Volume per atom, lattice parameter c and minimum direct gap of crystals with the wurtzite structure from calculation

For 6 crystals with the wurtzite structure, we calculated the volume per atom, lattice parameter c and minimum direct gap with revPBE+D3, using GPAW 26.7.0. The results are given below.

| crystal | volume per atom (Å³) | c (Å) | minimum direct gap (eV) |
|---|---|---|---|
| AlAs | 23.14 | 6.624 | 1.83 |
| AlN | 10.53 | 5.012 | 4.19 |
| GaN | 11.95 | 5.283 | 1.71 |
| ZnTe | 28.14 | 7.046 | 1.45 |
| BAs | 13.77 | 5.596 | 2.18 |
| ZnS | 19.25 | 6.204 | 2.41 |

The largest volume per atom in the set belongs to ZnTe, at 28.14 Å³, while AlN has the smallest volume per atom, at 10.53 Å³. The ranking by volume per atom coincides with the ranking by lattice parameter c for every crystal in the table.